Computed minimum optical phonon frequency and lattice parameter a for crystals of space group Pmmm that contain nitrogen

Collected here are the minimum optical phonon frequency and lattice parameter a of 10 crystals of space group Pmmm that contain nitrogen. None of the values is taken from experiment, since each was obtained in a PBEsol calculation with VASP 6.6.1.

\begin{tabular}{lrr}
\hline
crystal & min. optical phonon at Γ (cm⁻¹) & a (Å) \\
\hline
YSc2BN4 & -591.1 & 3.010 \\
YSc2GaN4 & -117.9 & 3.177 \\
Sc2GaInN4 & -50.6 & 3.135 \\
Sc2AlGaN4 & 59.6 & 3.062 \\
Sc2AlInN4 & -52.6 & 3.103 \\
YSc2AlN4 & -160.1 & 3.137 \\
HfTi3C2N2 & 174.5 & 3.075 \\
YScIn2N4 & 99.3 & 3.285 \\
YSc2InN4 & 106.0 & 3.276 \\
ZrHfTi2N4 & 120.4 & 3.106 \\
\hline
\end{tabular}

The calculated lattice parameter a reaches its largest value for YScIn2N4, namely 3.285 Å, and its smallest for YSc2BN4, namely 3.010 Å. The values of minimum optical phonon frequency give no useful indication of the lattice parameter a within this set of crystals. The 4 crystals that contain indium have a mean lattice parameter a of 3.200 Å, while the remaining crystals average 3.095 Å. In the table of phonon frequencies that follows, a negative entry stands for an imaginary frequency. Where such a value occurs, the structure is not stable in the form in which it was computed.